Table of volume per atom and minimum optical phonon frequency for crystals of space group R-3c

My calculations with PET-MAD-S 1.6 in UPET 0.3.1 gave the volume per atom and minimum optical phonon frequency of the 19 crystals of space group R-3c shown in the table. The mean atomic mass in the table is not a result of my calculations. It follows directly from the formula of each crystal.

| crystal | volume per atom (Å³) | mean atomic mass (u) | min. optical phonon at Γ (cm⁻¹) |
|---|---|---|---|
| Au2I3 | 31.392 | 154.93 | -62.86 |
| ScBSe3 | 22.485 | 58.54 | 61.09 |
| In2S3 | 22.246 | 65.16 | 63.43 |
| InWAs3 | 21.861 | 104.69 | -39.42 |
| WSbAs3 | 21.504 | 106.07 | -81.15 |
| LuWAs3 | 20.918 | 116.72 | -60.96 |
| ScBS3 | 19.287 | 30.39 | 89.77 |
| Ga2S3 | 18.150 | 47.13 | 70.46 |
| Al2S3 | 17.278 | 30.03 | 170.55 |
| VAl5 | 14.947 | 30.98 | 160.35 |
| Y2O3 | 14.584 | 45.16 | 155.63 |
| InF3 | 14.471 | 42.95 | 118.47 |
| Sr3Mo2O9 | 13.178 | 42.77 | -94.65 |
| In2O3 | 12.738 | 55.53 | 131.09 |
| Sc2O3 | 11.660 | 27.58 | 207.23 |
| YAlO3 | 10.121 | 32.78 | 60.97 |
| Ga2O3 | 9.662 | 37.49 | 157.68 |
| ZnCO3 | 9.337 | 25.08 | 144.01 |
| MgCO3 | 9.281 | 16.86 | 211.87 |

I found the highest minimum optical phonon frequency for MgCO3, at 211.87 cm⁻¹, while the lowest belongs to Sr3Mo2O9, at -94.65 cm⁻¹. As far as I can see, the mean atomic mass tends to be lower where the minimum optical phonon frequency is higher, with some exceptions. I noticed at least one case that does not fit. With 63.43 cm⁻¹, the minimum optical phonon frequency of In2S3 is higher than the -94.65 cm⁻¹ of Sr3Mo2O9, but the mean atomic mass of In2S3 is higher, at 65.16 u against 42.77 u. A note on reading the table: I wrote imaginary frequencies with a minus sign, so any negative value means the structure is unstable in this form.